**Calculated effective electron mass, minimum direct gap and mean nearest-neighbour distance of crystals of four elements**

The table gives calculated values for 6 crystals of four elements. It shows the effective electron mass, minimum direct gap and mean nearest-neighbour distance. We used PBEsol in VASP for all of them.

```
crystal    structure  electron mass (mₑ)  minimum direct gap (eV)  mean nearest-neighbour distance (Å)
GeSnSeS3          P1                0.29                      1.7                               2.2811
BaSrMgO3        Imm2                0.36                      1.5                               2.2223
TiPbTeO2        P4mm                0.57                      0.7                               2.2149
Na2NbSbO6     P4/mmm                0.26                      1.8                               2.1268
Y2SiSnO7          Cm                0.51                      3.8                               1.8500
ZrSi2SnO8       Immm                0.36                      2.4                               1.8450
```

The largest mean nearest-neighbour distance belongs to GeSnSeS3, with 2.2811 Å. The smallest mean nearest-neighbour distance belongs to ZrSi2SnO8, with 1.8450 Å. In most cases, a larger minimum direct gap goes with a smaller mean nearest-neighbour distance. There may be exceptions. Compare GeSnSeS3 with TiPbTeO2. The minimum direct gap is larger for GeSnSeS3 (1.7 eV) than for TiPbTeO2 (0.7 eV). But the mean nearest-neighbour distance of GeSnSeS3 (2.2811 Å) is larger than that of TiPbTeO2 (2.2149 Å).